Calculations with PBEsol, performed in VASP, provide the electronic permittivity and mean nearest-neighbour distance of 14 crystals of space group C2/c that contain oxygen, which are shown in the table.

```
crystal,electronic relative permittivity,mean nearest-neighbour distance (Å)
NaLiNb2O6,3.97,1.96
YTaO4,4.74,1.97
Li2CO3,2.45,1.49
CO2,3.28,1.37
LuTaO4,4.85,1.96
RbTiAgO3,4.46,2.04
Li2TiO3,5.31,1.98
Li2HfO3,3.99,2.06
GeO2,2.84,1.74
BiO2,7.51,2.12
LiNbO3,4.32,1.94
MgZnSi2O6,3.05,1.69
NaMgBO3,2.75,1.68
BiSbO4,5.58,2.02
```

Crystals with a higher electronic permittivity tend to have a larger mean nearest-neighbour distance as well, although the relation is not strict. The comparison of LuTaO4 with Li2HfO3 runs against this pattern. Although LuTaO4 has a higher electronic permittivity (4.85 versus 3.99), its mean nearest-neighbour distance of 1.96 Å is smaller than that of Li2HfO3 (2.06 Å). The values of mean nearest-neighbour distance span the interval between CO2, at 1.37 Å, and BiO2, at 2.12 Å.